Calculated surface energy and mean nearest-neighbour distance for films with (100) faces

For 14 films with (100) faces I calculated the surface energy and mean nearest-neighbour distance with rigid-ion Morse, using LAMMPS 22 Jul 2025, and collected the results in the table below.

| crystal | crystal structure | film | surface energy (J/m²) | mean nearest-neighbour distance (Å) |
|---|---|---|---|---|
| BaSrTiO4(100) | I4mm | 9.8 Å | 1.1 | 2.15 |
| Mg5ZnO6(100) | C2/m | 19.2 Å | 1.1 | 2.11 |
| Sc2O3(100) | C2/m | 11.3 Å | 1.7 | 2.10 |
| MgZn2O3(100) | C2/m | 4.5 Å | 2.0 | 2.04 |
| Mg2ZnO3(100) | P2_1/m | 15.3 Å | 2.7 | 2.03 |
| SnO2(100) | P4_2/mnm | 11.9 Å | 2.2 | 2.01 |
| MgZn5O6(100) | C2 | 4.8 Å | 1.3 | 1.91 |
| TiSnO4(100) | I-4m2 | 3.9 Å | 1.6 | 1.89 |
| GeSnO4(100) | Cmmm | 13.1 Å | 2.1 | 1.89 |
| GeO2(100) | rutile | 9.0 Å | 2.1 | 1.82 |
| Al2O3(100) | Pbcn | 10.6 Å | 2.6 | 1.80 |
| MgGeO3(100) | C2/m | 18.5 Å | 0.7 | 1.79 |
| SiGeO4(100) | Cmmm | 9.1 Å | 2.1 | 1.77 |
| SiO2(100) | I4_1/amd | 5.3 Å | 1.6 | 1.67 |

Surface energy and mean nearest-neighbour distance don't seem to be connected in any obvious way here. The mean nearest-neighbour distance ranges from 1.67 Å for SiO2(100) up to 2.15 Å for BaSrTiO4(100).